## Crystals that contain aluminium: calculated volume per atom and formation energy

The table lists the volume per atom and formation energy of 9 crystals that contain aluminium, as calculated with PET-MAD-S 1.6 in UPET. Unlike the other columns, the mean atomic mass follows directly from the formula.

| crystal | structure | volume per atom (Å³) | formation energy (eV/atom) | mean atomic mass (u) |
|---|---|---|---|---|
| AlIn3Sb2P2 | Cm | 28.6 | −0.2988 | 84.6 |
| AlAuSe2 | P3m1 | 25.4 | −0.4066 | 95.5 |
| Al5GaAs6 | Pmm2 | 22.9 | −0.5868 | 54.5 |
| Al2AsP | P3m1 | 21.7 | −0.6598 | 40.0 |
| Al6GaInAs2P6 | Cm | 21.7 | −0.6227 | 42.6 |
| Al6GaAs6N | Cm | 20.6 | −0.5927 | 49.7 |
| Al2GaIn2B3P8 | Pm | 18.0 | −0.2325 | 39.6 |
| Al4GaInN6 | P3m1 | 11.4 | −1.1678 | 31.4 |
| Sc2AlGa3N6 | P3m1 | 9.8 | −1.0651 | 34.2 |

A tendency is seen for the volume per atom to rise with the mean atomic mass: a higher mean atomic mass mostly goes with a larger volume per atom. Against the trend, a higher mean atomic mass is found for Al6GaAs6N than for Al2AsP (49.7 u and 40.0 u), whereas the volume per atom of Al6GaAs6N is smaller: 20.6 Å³, compared with 21.7 Å³. Among the crystals, 3 contain nitrogen. Their mean volume per atom is 13.9 Å³, against 23.1 Å³ for the remainder.